# Results for carbon interstitials: defect formation energy and maximum shift of a host atom

For 11 carbon interstitials, the defect formation energy and maximum shift of a host atom were calculated with SevenNet-0, using SevenNet 0.13.0, and are collected in the table below.

| crystal | crystal structure | defect | defect formation energy (eV) | max. shift of a host atom (Å) |
|---|---|---|---|---|
| ScN | rock salt | C interstitial, cell of 55 atoms | 3.7 | 0.576 |
| Fe3N | P6_322 | C interstitial, cell of 25 atoms | 0.1 | 0.140 |
| Ti5Ge3 | P6_3/mcm | C interstitial, cell of 33 atoms | −2.2 | 0.138 |
| NbC | zinc blende | C interstitial, cell of 33 atoms | 1.0 | 0.214 |
| SiC | R3m | C interstitial, cell of 41 atoms | 3.9 | 0.638 |
| LiMnAs | P4/nmm | C interstitial, cell of 25 atoms | 1.0 | 0.557 |
| MoN | P6_3mc | C interstitial, cell of 33 atoms | 3.5 | 0.938 |
| ZrVN2 | P-3m1 | C interstitial, −4.5% biaxial strain in the (0001) plane, cell of 37 atoms | 3.7 | 0.181 |
| BaBiO3 | C2/m | C interstitial, cell of 31 atoms | 1.0 | 1.150 |
| Nb3Sn | Pm-3n | C interstitial, cell of 33 atoms | 0.4 | 0.148 |
| SrCa3 | Cu3Au type | C interstitial, cell of 33 atoms | 0.5 | 0.275 |

- With 3.9 eV, the defect formation energy of the C interstitial in SiC is the highest in the table. The defect formation energy of the C interstitial in Ti5Ge3, −2.2 eV, is the lowest.
- Crystals with a higher defect formation energy tend to have a larger maximum shift of a host atom as well, though not without exception.
- An exception can be seen in the C interstitial in ZrVN2 and the C interstitial in BaBiO3. With a defect formation energy of 3.7 eV against 1.0 eV, the C interstitial in ZrVN2 has the higher defect formation energy, and still its maximum shift of a host atom is smaller: 0.181 Å against 1.150 Å for the C interstitial in BaBiO3.
- A mean defect formation energy of 2.8 eV is found for the 4 crystals that contain nitrogen, against 0.8 eV for the remaining ones.

Each defect is neutral, and its energy is counted for atoms exchanged with the pure elements.